This table contains calculated maximum atomic spin moment and mean nearest-neighbour distance for 9 films that contain manganese. Method: PBEsol. Code: unnamed code.

| crystal | crystal structure | film | max. spin moment of an atom (μB) | mean nearest-neighbour distance (Å) |
|---|---|---|---|---|
| Mn2ZnO6(10-10) | P-31m | 12.4 Å | 2.20 | 1.764 |
| Ca2Ti2MnO8(110) | C2/m | 15.6 Å | 2.39 | 1.927 |
| MnNiF6(11-20) | R-3 | 9.9 Å | 2.65 | 1.808 |
| Ba2TiMnSe6(10-10) | P-3m1 | 12.0 Å | 2.68 | 2.613 |
| MnCoSb4(110) | P2/m | 11.4 Å | 2.98 | 2.495 |
| Mn2CoNiP2(010) | P2_1/m | 6.8 Å | 3.03 | 2.220 |
| MnSb(11-20) | NiAs type | 6.0 Å | 3.41 | 2.658 |
| Mn2NiPd(110) | P4/mmm | 4.1 Å | 3.67 | 2.455 |
| Mn2TeSe(11-20) | R3m | 6.3 Å | 4.10 | 2.506 |

Crystals with a larger mean nearest-neighbour distance tend to have a larger maximum atomic spin moment. An exception is Ba2TiMnSe6(10-10): its mean nearest-neighbour distance is larger than that of Mn2NiPd(110) (2.613 Å against 2.455 Å), yet its maximum atomic spin moment is smaller (2.68 μB against 3.67 μB).

Comparison of MnSb(11-20) with Mn2TeSe(11-20) gives a further exception. For mean nearest-neighbour distance, MnSb(11-20) gives 2.658 Å and Mn2TeSe(11-20) gives 2.506 Å, so MnSb(11-20) has the larger mean nearest-neighbour distance. For maximum atomic spin moment, MnSb(11-20) gives 3.41 μB and Mn2TeSe(11-20) gives 4.10 μB, so the maximum atomic spin moment of MnSb(11-20) is smaller. Similar mean nearest-neighbour distance does not imply similar maximum atomic spin moment: MnCoSb4(110) and Mn2TeSe(11-20) have values of mean nearest-neighbour distance of 2.495 Å and 2.506 Å, yet values of maximum atomic spin moment of 2.98 μB and 4.10 μB.